For 13 crystals that contain cobalt, the degree of spin polarisation near the Fermi level and Fermi velocity were calculated with PBEsol in SIESTA 5.4.2. The results are listed in the table below. Before these calculations, the structures had been relaxed with a different method, PBE.

```
crystal      structure  degree of spin polarisation (%)  mean Fermi velocity (×10⁵ m/s)
CoNiCu2           P2/m                            65.73                           2.488
MnFeCo2           Immm                             3.44                           2.781
MnFeCoNi          P4mm                            62.07                           2.605
FeCoNi            P3m1                            72.43                           2.459
CoNiPd            P3m1                            73.12                           2.906
FeCo3             C2/m                            65.73                           3.008
Co2RhW          P4/mmm                            11.39                           2.782
CoNi2Cu            R3m                            66.62                           2.830
CoRu2Mo          P-6m2                             0.57                           3.514
FeCo            P2_1/m                            65.67                           3.227
MnCo2Ge        Heusler                            93.70                           4.968
CoNiSi    half-Heusler                            64.88                           1.942
Fe2CoNi         P4/mmm                            73.34                           2.469
```

The Fermi velocity ranges from 1.942 ×10⁵ m/s for CoNiSi to 4.968 ×10⁵ m/s for MnCo2Ge. Here the Fermi velocity and the degree of spin polarisation near the Fermi level do not vary together in any recognizable way. Of the crystals in the table, 7 contain nickel. Their mean Fermi velocity is 2.528 ×10⁵ m/s, against 3.380 ×10⁵ m/s for the remaining crystals.